Table of band gap and formation energy for crystals that contain scandium

The band gap and formation energy in this table were calculated for 11 crystals that contain scandium with r2SCAN. The calculations were run in GPAW. Unlike the other columns, the mean atomic mass comes from the formula alone and not from the calculations.

\begin{tabular}{lrrr}
\hline
crystal & band gap (eV) & formation energy (eV/atom) & mean atomic mass (u) \\
\hline
Sc4CuAu3 (Im-3m) & 0.0 & -0.74 & 104.28 \\
ScZn2Ru (Heusler) & 0.0 & -0.28 & 69.20 \\
ScCu2 (I4/mmm) & 0.0 & -0.27 & 57.35 \\
ScTaSn2O6 (P4/mmm) & 1.9 & -2.37 & 55.93 \\
Sc9In2SnB3 (P-3m1) & 0.0 & -0.59 & 52.36 \\
ScTaO4 (C2/c) & 4.2 & -3.43 & 48.32 \\
ScTaO4 (P-1) & 4.0 & -3.47 & 48.32 \\
ScInN2 (P-3m1) & 1.1 & -1.04 & 46.95 \\
ScMn3S4 (Pm-3m) & 0.0 & -1.31 & 42.25 \\
Y3Sc3AlN7 (Cm) & 0.7 & -1.87 & 37.62 \\
ScAlN2 (P-6m2) & 2.2 & -1.61 & 24.99 \\
\hline
\end{tabular}

In general, the band gap tends to be smaller where the formation energy is higher, though not in every case. Not every pair follows the pattern. For ScTaO4 (C2/c) and ScTaO4 (P-1), the formation energies are -3.43 eV/atom and -3.47 eV/atom, so ScTaO4 (C2/c) has the higher formation energy, yet the band gaps are 4.2 eV and 4.0 eV, and the band gap of ScTaO4 (C2/c) is the larger one. Among the 3 crystals that contain tantalum, the band gap averages 3.4 eV, while the others average 0.5 eV.